Calculations with PET-OMat-S in UPET gave the change in volume per atom and distance to the site's neighbours of 13 gallium-doped crystals that contain germanium, which are listed in the table.

```
crystal     crystal structure                      defect  change in volume (%)  mean distance to neighbours (Å)
Ge2SnN4                P2_1/m  Ga-doped, cell of 42 atoms                 0.399                           1.9280
Si5GeN8                   I-4  Ga-doped, cell of 56 atoms                 1.112                           1.9330
ZnGeO3                    R3c  Ga-doped, cell of 40 atoms                 0.813                           2.0182
GeN2                     Pa-3  Ga-doped, cell of 24 atoms                 0.474                           2.0774
Si7Ge                      Cm  Ga-doped, cell of 32 atoms                 0.393                           2.3925
Si5Ge3                    R3m  Ga-doped, cell of 32 atoms                 0.716                           2.4056
Si3Ge                    Pmma  Ga-doped, cell of 32 atoms                 0.754                           2.4075
SiGe6Sn                  P3m1  Ga-doped, cell of 32 atoms                 0.548                           2.4868
PdIrGe                 P4/nmm  Ga-doped, cell of 24 atoms                -0.216                           2.5302
GeSn                     R-3m  Ga-doped, cell of 28 atoms                -1.772                           2.5678
Pt2SiGe                P2_1/m  Ga-doped, cell of 32 atoms                 0.333                           2.6968
Ta2SiGe                  Pmm2  Ga-doped, cell of 32 atoms                 0.196                           2.9113
Ge2SnTe2Se               P3m1  Ga-doped, cell of 24 atoms                -0.680                           2.9321
```

Ga-doped Si5GeN8 came out with the largest change in volume per atom (1.112 %), while Ga-doped GeSn had the smallest (-1.772 %). Where the change in volume per atom was larger, the distance to the site's neighbours was mostly smaller. Ga-doped Si3Ge and Ga-doped Ge2SnN4 did not fit this. The change in volume per atom of Ga-doped Si3Ge was larger (0.754 % against 0.399 %), but its distance to the site's neighbours, 2.4075 Å, was larger than the 1.9280 Å of Ga-doped Ge2SnN4. Another exception was found for Ga-doped SiGe6Sn, which had a larger change in volume per atom than Ga-doped Si7Ge (0.548 % and 0.393 %) but a distance to the site's neighbours that was larger (2.4868 Å and 2.3925 Å). Ga-doped Ge2SnN4 and Ga-doped Si7Ge had nearly the same change in volume per atom (0.399 % and 0.393 %) but clearly different distances to the site's neighbours (1.9280 Å and 2.3925 Å). The 4 crystals that contain tin averaged -0.376 % in change in volume per atom, while all other crystals averaged 0.508 %.